Below are 8 crystals that contain boron. Their band gaps come from calculations with TPSS in Quantum ESPRESSO. The relaxation of the structures was done beforehand, with rev-vdW-DF2. Unlike the other columns, the mean atomic mass is not calculated. It is taken from the formula.

```
crystal           mean atomic mass (u)  band gap (eV)
BN (wurtzite)                    12.41           5.31
BN (P6_3/mmc)                    12.41           3.70
BN (zinc blende)                 12.41           4.59
VBO4 (Cmmm)                      20.96           0.26
NbBO4 (Cmmm)                     27.95           1.00
FeBN2 (P-6m2)                    23.67           0.00
NiBN2 (P-6m2)                    24.38           0.00
BN (Fmm2)                        12.41           3.59
```

Crystals with a higher mean atomic mass mostly have a smaller band gap. This is a trend, not a strict rule. NbBO4 does not fit the trend when compared with FeBN2. It has the higher mean atomic mass of the two (27.95 u and 23.67 u). However, its band gap is larger (1.00 eV and 0.00 eV).